# Crystals that contain ruthenium and their elastic constant C44, elastic constant C13, Debye temperature and longitudinal speed of sound

So what we're looking at is elastic constant C44, elastic constant C13, Debye temperature and longitudinal speed of sound for 8 crystals that contain ruthenium, all calculated with PET-OMat-S in UPET.

\begin{tabular}{lrrrrr}
\hline
crystal & structure & C44 (GPa) & C13 (GPa) & elastic Debye temperature (K) & longitudinal speed of sound (km/s) \\
\hline
Pd2RuBi3 & R-3c & 43.7 & 63.7 & 196.0 & 3.4 \\
Ru4SbP & P4mm & 31.3 & 143.5 & 326.7 & 5.2 \\
PdRuSi & P-62m & 107.5 & 173.8 & 332.5 & 5.4 \\
Cu8Ru & I4/mmm & 86.3 & 141.6 & 336.3 & 4.9 \\
Pt3Ru3W2 & P-6m2 & 131.2 & 186.9 & 378.5 & 5.2 \\
Ni2Cu2Ru & I4/mmm & 99.4 & 157.0 & 382.4 & 5.3 \\
Al3NiCuRu & P4mm & 100.1 & 119.6 & 484.8 & 6.3 \\
ScFe2RuO6 & R3 & 74.6 & 147.9 & 520.8 & 7.2 \\
\hline
\end{tabular}

- A crystal with a higher longitudinal speed of sound here usually also has a higher Debye temperature, though it isn't a strict rule.
- If you compare PdRuSi with Pt3Ru3W2, it goes against the trend. PdRuSi has the higher longitudinal speed of sound (5.4 km/s against 5.2 km/s), and still its Debye temperature (332.5 K) is lower than that of Pt3Ru3W2 (378.5 K).
- For longitudinal speed of sound, the two ends are ScFe2RuO6 at 7.2 km/s and Pd2RuBi3 at 3.4 km/s.